## Maximum atomic spin moment and formation energy of crystals of space group C2/m

Using the unnamed code with PBE, we calculated the maximum atomic spin moment and formation energy of 14 crystals of space group C2/m. The table summarises these values. The mean atomic mass follows from the formula and does not depend on the calculations.

<table>
<tr><th>crystal</th><th>mean atomic mass (u)</th><th>max. spin moment of an atom (μB)</th><th>formation energy (eV/atom)</th></tr>
<tr><td>ZrVCr4C4</td><td>39.8</td><td>0.86</td><td>−0.206</td></tr>
<tr><td>Mn3FeTe4</td><td>91.4</td><td>3.94</td><td>−0.048</td></tr>
<tr><td>Nb4VN5</td><td>49.3</td><td>0.27</td><td>−0.954</td></tr>
<tr><td>CoNiPd2O4</td><td>49.3</td><td>0.73</td><td>−0.749</td></tr>
<tr><td>Fe3NiPt2</td><td>102.7</td><td>2.85</td><td>−0.083</td></tr>
<tr><td>FeNi5O6</td><td>37.1</td><td>3.59</td><td>−0.553</td></tr>
<tr><td>MnCo</td><td>56.9</td><td>2.43</td><td>0.084</td></tr>
<tr><td>Mn3NiTe4</td><td>91.7</td><td>3.83</td><td>−0.113</td></tr>
<tr><td>Al2Ga3Fe5</td><td>54.2</td><td>1.85</td><td>−0.144</td></tr>
<tr><td>Cr2NiTe4</td><td>96.2</td><td>2.84</td><td>−0.158</td></tr>
<tr><td>Hf2TiNbO8</td><td>52.1</td><td>0.41</td><td>−3.065</td></tr>
<tr><td>Ca4VPS8</td><td>35.6</td><td>0.57</td><td>−1.200</td></tr>
<tr><td>Fe3Ni2Pt</td><td>80.0</td><td>2.72</td><td>−0.056</td></tr>
<tr><td>MnPd</td><td>80.7</td><td>3.85</td><td>−0.117</td></tr>
</table>

There is a general tendency for the maximum atomic spin moment to be larger in crystals whose formation energy is higher. An exception appears with MnCo and MnPd. The maximum atomic spin moment of MnCo is smaller (2.43 μB, against 3.85 μB for MnPd), even though MnCo has the higher formation energy (0.084 eV/atom, against −0.117 eV/atom). The formation energy ranges from −3.065 eV/atom for Hf2TiNbO8 up to 0.084 eV/atom for MnCo. The mean formation energy is −1.456 eV/atom among the 3 crystals that contain oxygen and −0.272 eV/atom among the rest.